## Density of states near the Fermi level and defect formation energy of boron vacancies

This page lists the density of states near the Fermi level and defect formation energy of 14 boron vacancies. I calculated all values with PBE in Quantum ESPRESSO 7.5.

| crystal | crystal structure | defect | DOS within 0.4 eV of the Fermi level (states/eV per atom) | defect formation energy (eV) |
|---|---|---|---|---|
| LaB4C2 | Amm2 | B vacancy (5-fold site), cell of 27 atoms | 0.1 | 0.13 |
| LiB2C4 | Cmmm | B vacancy, cell of 27 atoms | 0.1 | 3.11 |
| B13C2 | R-3m | B vacancy (next to 2 C), cell of 29 atoms | 0.1 | 0.70 |
| CrWB8 | C2/m | B vacancy (site 1 of 4), cell of 29 atoms | 0.3 | 2.81 |
| TaB2 | P6/mmm | B vacancy, +0.75% biaxial strain in the (0001) plane, cell of 23 atoms | 0.3 | -0.25 |
| WB2 | P6_3/mmc | B vacancy (site 2 of 3), cell of 47 atoms | 0.3 | -0.52 |
| YB2 | P6/mmm | B vacancy, cell of 23 atoms | 0.3 | 1.25 |
| Ta3B2 | P4/mbm | B vacancy, cell of 29 atoms | 0.4 | 3.32 |
| CoNi2B3 | Amm2 | B vacancy (site 3 of 4), cell of 35 atoms | 0.5 | 0.27 |
| Ti3NbB4 | Pm | B vacancy (site 1 of 4), −2.4% biaxial strain in the (010) plane, cell of 31 atoms | 0.5 | 2.99 |
| CoNiB2 | Amm2 | B vacancy (site 2 of 2), cell of 23 atoms | 0.5 | 0.58 |
| Mo3B2 | P4/mbm | B vacancy, cell of 29 atoms | 0.5 | 1.44 |
| Fe2Co21B6 | Fm-3m | B vacancy, cell of 28 atoms | 1.1 | 1.82 |
| Co23B6 | Fm-3m | B vacancy, cell of 28 atoms | 1.1 | 1.01 |

I looked for a link between defect formation energy and density of states near the Fermi level here and did not find a clear one. The highest defect formation energy in the table belongs to the B vacancy in Ta3B2 (3.32 eV), the lowest to the B vacancy in WB2 (-0.52 eV).

For the defects, I used the neutral state and the pure elements as the source and sink of atoms.